Crystals that contain aluminium: calculated band gaps

Here we give the band gaps for 10 crystals that contain aluminium. These are calculated values, obtained with HSEsol in VASP. All calculations start from structures previously relaxed with LDA. The mean atomic mass depends only on the formula, so it is not a result of the calculations. It should be kept in mind that such calculations cannot tell us whether every one of these crystals can actually be made. Some are known only on paper.

| crystal | structure | band gap (eV) | mean atomic mass (u) |
|---|---|---|---|
| La2ScAlO6 | R-3 | 6.16 | 44.58 |
| TaAlSi2O8 | I-4m2 | 5.62 | 32.67 |
| ScAlN2 | R3m | 4.16 | 24.99 |
| LaScAlBiO6 | R3 | 4.15 | 51.58 |
| ScAlBi2O6 | R3 | 4.07 | 58.59 |
| AlCuO2 | P6_3/mmc | 3.70 | 30.63 |
| NbAlO4 | P-4m2 | 3.60 | 30.65 |
| ScAlCu2O4 | P-3m1 | 3.49 | 32.88 |
| ScAlN2 | R-3m | 1.79 | 24.99 |
| Al3In2As5 | R3m | 1.49 | 68.52 |

We see no consistent pattern linking band gap to mean atomic mass among these crystals. Compare ScAlN2 (R3m) (band gap 4.16 eV, mean atomic mass 24.99 u) with LaScAlBiO6 (band gap 4.15 eV, mean atomic mass 51.58 u). The band gap nearly agrees, while the mean atomic mass does not. The largest band gap in the table, 6.16 eV, is found for La2ScAlO6. At the other end, Al3In2As5 has the smallest band gap, 1.49 eV.